Using GPAW 26.7.0 with rSCAN, I obtained the density of states near the Fermi level and Fermi velocity of 9 crystals of two elements, listed in the table below. All calculations used structures that had previously been relaxed with r2SCAN. Note on the mean atomic mass: it follows from the formula and does not depend on the calculations.

```
crystal  structure  DOS within 0.2 eV of the Fermi level (states/eV per atom)  mean Fermi velocity (×10⁵ m/s)  mean atomic mass (u)
NbB2        P6/mmm                                                      0.327                            8.52                    38
RuAs      wurtzite                                                      0.567                            5.28                    88
PtGe2       P6/mmm                                                      0.671                            6.28                   113
Al2In    CdI2 type                                                      0.407                           13.55                    56
Pt3Rh         Cmmm                                                      1.791                            3.35                   172
CdO      CsCl type                                                      0.265                            1.50                    64
NbAu2       P6/mmm                                                      0.308                            6.14                   162
PtO2      fluorite                                                      0.523                            5.01                    76
LiO      rock salt                                                      1.222                            2.56                    11
```

The densities of states near the Fermi level show no clear dependence on the mean atomic masses in this table. Of the crystals in the table, 3 contain platinum. Their mean density of states near the Fermi level is 0.995 states/eV per atom, while that of the others is 0.516 states/eV per atom.